I ran PBE calculations in VASP for 8 point defects in crystals that contain gallium, and the table gives the resulting change in volume per atom and substitution energy.

```
crystal      crystal structure                      defect  change in volume (%)  substitution energy (eV)
AlGa2As3                  C222  Si-doped, cell of 24 atoms                  -0.1                       1.6
Ga3In3As2P4               P3m1  Sb-doped, cell of 36 atoms                   1.4                       0.7
Al2GaP3                   P3m1  Pb-doped, cell of 24 atoms                   3.6                       2.6
Ga4Sb3As                   R3m  Si-doped, cell of 32 atoms                  -0.6                       1.0
GaInBi2O6                   R3  Cd-doped, cell of 30 atoms                  -1.9                       0.5
AlGa3Sb4                  P3m1  As-doped, cell of 32 atoms                  -1.4                      -0.2
Sc3GaN4                   R-3m  Co-doped, cell of 32 atoms                  -1.5                       0.7
GaN                zinc blende  As-doped, cell of 54 atoms                   3.0                       3.1
```

The substitution energy ranged from -0.2 eV for As-doped AlGa3Sb4 up to 3.1 eV for As-doped GaN. Crystals with a higher substitution energy mostly had a larger change in volume per atom as well. This did not hold for Si-doped Ga4Sb3As compared with Sb-doped Ga3In3As2P4. With a higher substitution energy of 1.0 eV against 0.7 eV, Si-doped Ga4Sb3As still had a smaller change in volume per atom, -0.6 % against 1.4 %.

Defect energies were computed for neutral defects, with atoms exchanged with the pure elements.